Here are 9 point defects in crystals that contain germanium with their defect formation energy and outward shift of the neighbours, all calculated with optB88-vdW in CP2K 2026.2.

| crystal | crystal structure | defect | defect formation energy (eV) | mean outward shift of neighbours (Å) |
|---|---|---|---|---|
| Ge3Sn3N8 | P-6 | N vacancy (next to 2 Ge and 1 Sn), cell of 27 atoms | 1.39 | -0.1 |
| Ge3Bi2Te6 | R3m | Te vacancy (site 2 of 6), cell of 32 atoms | 2.02 | 0.3 |
| GeSb2Te2Se2 | R3m | Te vacancy (next to 3 Sb), cell of 27 atoms | 1.48 | -0.2 |
| GeBi2Te4 | R-3m | Te vacancy (3-fold site), cell of 27 atoms | 1.56 | -0.2 |
| GeSnSe2 | Pmc2_1 | Ge-on-Sn antisite, cell of 32 atoms | 0.33 | -0.1 |
| GeSb2Te4 | R-3m | Sb-on-Te antisite (next to 3 Ge and 3 Te), cell of 28 atoms | 0.39 | -0.1 |
| SiGe11 | Cm | Ge vacancy (site 3 of 11), cell of 23 atoms | 2.45 | -0.2 |
| Si3Ge4Sn | Pmm2 | Si-on-Sn antisite, cell of 32 atoms | -0.16 | -0.2 |
| SiGe4 | C2/m | Si-on-Ge antisite (site 3 of 4), cell of 30 atoms | 0.11 | -0.1 |

I see no clear relation between the defect formation energy and the outward shift of the neighbours in this table.